Below are calculated values of effective electron mass and minimum direct gap for 6 crystals of space group Amm2. The calculations used PBEsol in VASP.

```
crystal	electron mass (mₑ)	minimum direct gap (eV)
PbPN3	0.3	0.357
NaLiCl2	0.4	4.963
NaCuCl2	0.3	1.145
TiSnO3	1.0	1.856
Cs2SnPbBr5Cl	0.2	0.780
KZr2BiO6	1.0	3.908
```

Crystals with a larger effective electron mass mostly have a larger minimum direct gap as well. The tendency has exceptions. TiSnO3 and NaLiCl2 do not fit the tendency. The effective electron mass is 1.0 mₑ for TiSnO3 and 0.4 mₑ for NaLiCl2. The minimum direct gap is 1.856 eV for TiSnO3 and 4.963 eV for NaLiCl2, so the minimum direct gap of TiSnO3 is smaller.